# Computed distance to the site's neighbours and change in volume per atom of point defects in crystals that contain aluminium

Below you will find 12 point defects in crystals that contain aluminium with their distance to the site's neighbours and change in volume per atom, all of them computed with PET-MAD-S 1.6+D3(BJ) in UPET 0.3.1.

| crystal | crystal structure | defect | mean distance to neighbours (Å) | change in volume (%) |
|---|---|---|---|---|
| AlGa4As2P3 | Imm2 | 12.5% Ge | 2.3827 | 0.3 |
| AlGa3InBP6 | P1 | Ge-doped, cell of 48 atoms | 2.3786 | 0.7 |
| AlGaSbP | I2_12_12_1 | 25% Ge | 2.4284 | 1.7 |
| AlAgS2 | P3m1 | 11.1% Ge | 2.4539 | 0.4 |
| AlGaIn2P4 | Cm | 12.5% Si, −2% biaxial strain in the (001) plane | 2.2792 | -1.4 |
| Al4GaSb5 | R3m | Si-doped, cell of 40 atoms | 2.4548 | -1.2 |
| YSc4AlN6 | C2 | 16.7% C | 2.2611 | 2.4 |
| AlSb | Cmc2_1 | Cd-doped, +0.5% biaxial strain in the (11-20) plane, cell of 32 atoms | 2.7767 | 0.5 |
| GaAlP2 | R3m | 14.3% Ge | 2.3387 | -0.2 |
| AlAsSe2S2 | P-4 | Ge-doped, cell of 24 atoms | 2.2920 | -0.8 |
| AlIn2SbAs2 | P3m1 | 25% Cd | 2.6483 | -0.9 |
| Al2In2AsN3 | Pm | 16.7% O | 1.8213 | 1.5 |

The change in volume per atom does not follow the distance to the site's neighbours in any obvious pattern here. The smallest distance to the site's neighbours belongs to Al2In2AsN3 with 16.7% O, at 1.8213 Å. The largest belongs to Cd-doped AlSb, at 2.7767 Å.